# Effective electron mass and band gap across crystals of three elements

The table below lists the effective electron mass and band gap of 15 crystals of three elements, calculated with PBE in CP2K. Before these calculations, all structures were relaxed with a different method, PBEsol. The mean atomic mass is not a calculated result. It follows directly from the chemical formula.

```
crystal   structure  electron mass (mₑ)  mean atomic mass (u)  band gap (eV)
GaAl3N4          Cm                 0.3                 25.84            3.6
InHO2        Pmn2_1                 0.2                 36.96            2.0
K2TeO3          P-3                 1.2                 42.30            3.4
CaPdF4       I4/mcm                 1.7                 37.08            0.9
Ca6TiO8       Fm-3m                 1.3                 27.76            3.5
In6MoO12        R-3                 0.3                 51.41            2.1
Na3ClF2        C2/c                 0.5                 23.74            5.0
CsSrBr3        Pnma                 0.3                 92.05            4.7
Al2SnO5        Cmcm                 0.4                 31.58            3.3
Si4Ge5Sn         Cm                 0.2                 59.42            0.3
HfGeO4       P2_1/m                 0.7                 52.52            4.0
Ti2N2O       Cmc2_1                 0.9                 27.95            2.1
InAsO4       P3_121                 0.4                 42.29            2.4
ZrCdN2         R-3m                 0.8                 57.91            1.8
MgZnO2       Pmc2_1                 0.3                 30.42            2.0
```

Averaged over the 3 crystals that contain indium, the effective electron mass is 0.3 mₑ. For the remaining crystals the mean is 0.7 mₑ. Set against the effective electron mass, the mean atomic mass of these crystals shows no evident trend.